## Calculated effective hole mass, effective electron mass and minimum direct gap for crystals that contain oxygen

For 14 crystals that contain oxygen, effective hole mass, effective electron mass and minimum direct gap were computed with optB88-vdW, using SIESTA 5.4.2, and are collected below. Structures were relaxed beforehand with PBE. The mean atomic mass follows from the formula alone and is not an output of the runs.

| crystal | hole mass (mₑ) | electron mass (mₑ) | minimum direct gap (eV) | mean atomic mass (u) |
|---|---|---|---|---|
| LuScO3 (P-3m1) | 0.885 | 1.186 | 3.894 | 53.58 |
| BaSrTi2O6 (R3m) | 1.374 | 1.160 | 2.364 | 41.67 |
| WMoPb2O8 (I-4) | 1.562 | 1.118 | 3.022 | 68.52 |
| LuYO3 (P-3m1) | 1.112 | 0.838 | 4.179 | 62.37 |
| Zr2HfSiO8 (Cmmm) | 2.207 | 0.798 | 2.410 | 43.08 |
| La2ScAlO6 (P4/mmm) | 0.781 | 0.681 | 2.990 | 44.58 |
| Ti3Bi4O12 (C2/m) | 1.627 | 0.443 | 2.376 | 61.66 |
| Zr2SiGeO8 (Cmmm) | 1.771 | 0.421 | 1.125 | 34.26 |
| K2TaNbO6 (P4mm) | 1.496 | 0.409 | 2.335 | 44.80 |
| Al2O3 (R-3c) | 1.232 | 0.379 | 6.037 | 20.39 |
| Al3InO6 (R3) | 2.362 | 0.359 | 3.615 | 29.18 |
| Si2GeSnO8 (Cmmm) | 1.463 | 0.284 | 2.025 | 31.29 |
| Zn2SiSnO6 (R3) | 2.198 | 0.243 | 2.305 | 37.35 |
| Ga2O3 (R-3c) | 1.404 | 0.203 | 2.469 | 37.49 |

As a rule, though with exceptions, the effective electron mass is larger in crystals whose mean atomic mass is higher. Compared with BaSrTi2O6, Ti3Bi4O12 has a higher mean atomic mass, 61.66 u against 41.67 u, and nevertheless a smaller effective electron mass, 0.443 mₑ against 1.160 mₑ. At the top of the range sits LuScO3, with an effective electron mass of 1.186 mₑ. Ga2O3 is at the bottom with 0.203 mₑ.